For 15 crystals that contain aluminium, the formation energy, band gap and mean nearest-neighbour distance shown below come from calculations with PBE+D3(BJ), run in CP2K.

| crystal | structure | formation energy (eV/atom) | band gap (eV) | mean nearest-neighbour distance (Å) |
|---|---|---|---|---|
| Al3Ag2 | P-3m1 | 0.092 | 0.000 | 2.5810 |
| AlGa3As2N2 | P3m1 | -0.207 | 0.000 | 2.1022 |
| NaAlSi | P4/nmm | -0.094 | 0.000 | 2.7116 |
| Al3Sb | I4/mmm | 0.222 | 0.000 | 2.9259 |
| AlAgAu5Sn | R3m | -0.069 | 0.000 | 2.7597 |
| AlGaSbAs | Pm | -0.206 | 0.222 | 2.5334 |
| GaAlSb2 | Cm | -0.081 | 0.324 | 2.6631 |
| AlGaIn2P4 | R3m | -0.349 | 0.835 | 2.4234 |
| AlGa2In2P5 | R3m | -0.363 | 0.850 | 2.3979 |
| AlB5As3N3 | C2 | -0.152 | 0.994 | 1.6358 |
| Ga3AlN4 | Pm | -0.822 | 2.239 | 1.9298 |
| SrAl2B2S7 | R32 | -0.952 | 2.400 | 1.9913 |
| AlB7N8 | Imm2 | -1.004 | 2.754 | 1.4761 |
| Al2O3 | Cmcm | -2.820 | 4.409 | 1.8725 |
| AlHO2 | Cmc2_1 | -2.357 | 5.531 | 1.4532 |

By and large, the larger the band gap, the lower the formation energy. Not every pair fits. With a band gap of 0.324 eV, GaAlSb2 is ahead of AlGa3As2N2 at 0.000 eV, but its formation energy of -0.081 eV/atom is higher than the -0.207 eV/atom of AlGa3As2N2. Looking at formation energy alone, Al3Sb leads with 0.222 eV/atom, and Al2O3 trails with -2.820 eV/atom. Calculations with PBE+D3(BJ) generally underestimate band gaps compared with measurement.